What we had here were 6 films with (11-20) faces that contain phosphorus, and for each of them we calculated the surface energy, density of states near the Fermi level and band gap with PBE, using the unnamed plane-wave code.

```
crystal          crystal structure    film  surface energy (J/m²)  DOS within 0.2 eV of the Fermi level (states/eV per atom)  band gap (eV)
In2BSb2P(11-20)               P3m1   6.3 Å                   0.24                                                      0.246          0.000
Al2AsP(11-20)                 R-3m  16.4 Å                   0.77                                                      0.364          0.000
MoP(11-20)               NiAs type  12.9 Å                   1.68                                                      0.590          0.000
Nb4PC2S(11-20)               P-6m2   8.3 Å                   2.16                                                      0.619          0.000
HfTiSbP(11-20)              P6_3mc   3.7 Å                   1.06                                                      0.683          0.000
TaNb2P3(11-20)               P-6m2   5.0 Å                   2.28                                                      0.950          0.000
```

For surface energy, the range ran from 0.24 J/m² for In2BSb2P(11-20) up to 2.28 J/m² for TaNb2P3(11-20). We saw surface energy follow density of states near the Fermi level in the main, so that a higher density of states near the Fermi level usually went with a higher surface energy. An exception we marked was HfTiSbP(11-20). Its density of states near the Fermi level of 0.683 states/eV per atom was higher than the 0.590 states/eV per atom of MoP(11-20), but its surface energy of 1.06 J/m² came out lower than the 1.68 J/m² of MoP(11-20).